Crystals that contain nitrogen: density of states near the Fermi level and density

The 20 crystals that contain nitrogen in the table below are compared by their density of states near the Fermi level and density, which were computed with VASP at the LDA level.

```
crystal      structure  DOS within 0.2 eV of the Fermi level (states/eV per atom)  density (g/cm³)
Fe4N             P-43m                                                        1.2             8.23
Mn6ZnGaN2        Fm-3m                                                        0.9             8.13
TiMoN             Imma                                                        0.6             7.55
MgSiN2           P-6m2                                                        0.6             2.65
Nb4VN5            R-3m                                                        0.5             8.23
Hf2NbCr2N5         R3m                                                        0.5            10.61
HfTi2CrN4         P2/m                                                        0.4             8.44
GaCu3N           Pm-3m                                                        0.4             7.83
NbMoN2           P-3m1                                                        0.4             8.97
HfTi3N4          P-6m2                                                        0.3             8.13
HfWN              P31m                                                        0.3            15.99
Ta6CN2            P312                                                        0.3            15.90
ZnSiN2           P-6m2                                                        0.3             4.52
Hf4CN3            Cmmm                                                        0.2            14.05
InBi3N4          Pm-3m                                                        0.2            10.79
Al2Ga3As2N3        R3m                                                        0.2             5.14
AlGaAsN           Pmm2                                                        0.2             4.92
NbN            WC type                                                        0.1             8.46
B4Sb2AsN           R3m                                                        0.1             5.64
TaN            WC type                                                        0.0            15.41
```

- The density ranges from 2.65 g/cm³ for MgSiN2, which has the lowest density, up to 15.99 g/cm³ for HfWN, which has the highest density.
- For these crystals, the density and the density of states near the Fermi level vary without any clear connection to each other.
- A mean density of 5.23 g/cm³ is found for the 3 crystals that contain arsenic, against 9.64 g/cm³ for all the others.